Bulk modulus, Young's modulus and volume per atom for a set of crystals of four elements

Listed below are the bulk modulus, Young's modulus and volume per atom of 10 crystals of four elements. None of the values is taken from experiment: each was calculated with PBE, with CP2K 2026.2 used for the runs.

| crystal | bulk modulus (GPa) | Young's modulus (GPa) | volume per atom (Å³) |
|---|---|---|---|
| Li2NbAgS4 (P-42m) | 14 | 20.28 | 28.12 |
| CsPbI2Cl (P4/mmm) | 17 | 20.25 | 48.07 |
| KScTeS (R3m) | 39 | 60.41 | 27.80 |
| BaCaZn2Ge2 (P-6m2) | 43 | 69.99 | 25.69 |
| CdPb2Te2Se (P-3m1) | 44 | 49.54 | 31.42 |
| TiSi2Ge4Sn (P-42m) | 59 | 52.30 | 24.74 |
| La2AsClF2 (P4mm) | 68 | 80.67 | 20.93 |
| PbSbAsO6 (P312) | 96 | 117.32 | 14.53 |
| TiWSeS (P3m1) | 157 | 220.89 | 15.71 |
| SrCaTi2O6 (Fm-3m) | 172 | 267.65 | 12.05 |

If the crystals are compared pairwise, the one with the larger volume per atom mostly has the lower Young's modulus. The trend does not hold for KScTeS and TiSi2Ge4Sn: although KScTeS has the larger volume per atom of the two (27.80 Å³ against 24.74 Å³), its Young's modulus of 60.41 GPa is higher than the 52.30 GPa of TiSi2Ge4Sn. If the crystals that contain titanium are taken separately, 3 in number, their mean volume per atom is found to be 17.50 Å³, compared with 28.08 Å³ for the remainder.